# Computed formation energy, minimum direct gap and density for a set of crystals of three elements

Listed below are the formation energy, minimum direct gap and density of 15 crystals of three elements, as calculated using PW91 and the GPAW code.

```
crystal  structure  formation energy (eV/atom)  minimum direct gap (eV)  density (g/cm³)
ZrSiO4       F-43m                      −3.048                     4.93            2.143
SrPbF4      P4/mmm                      −3.173                     4.92            5.960
SiGeO4        Cmmm                      −2.088                     2.63            5.123
ScGaN2        P3m1                      −1.014                     2.18            4.463
SnSiO4        Cmmm                      −2.007                     1.93            5.731
GaAlN2      P4/mmm                      −0.589                     1.90            5.633
HfGeO4        Cmmm                      −2.504                     1.45            7.708
K5AgS3       P-62m                      −0.853                     1.25            2.208
K5AgTe3      P-62m                      −0.818                     1.22            2.858
K5AgSe3      P-62m                      −0.883                     1.14            2.680
HfSiC2      P6_3mc                      −0.082                     1.07            7.164
MgSnN2       I-42d                      −0.359                     1.01            4.988
K4SnTe4      P-43m                      −0.786                     0.87            3.384
YAlN2       P4/mmm                      −1.058                     0.38            4.906
GaBP2        P-4m2                      −0.200                     0.32            3.668
```

Crystals with a higher formation energy tend to have a smaller minimum direct gap. An exception is GaAlN2: its formation energy (−0.589 eV/atom) is higher than that of YAlN2 (−1.058 eV/atom), yet its minimum direct gap (1.90 eV) is larger than that of YAlN2 (0.38 eV).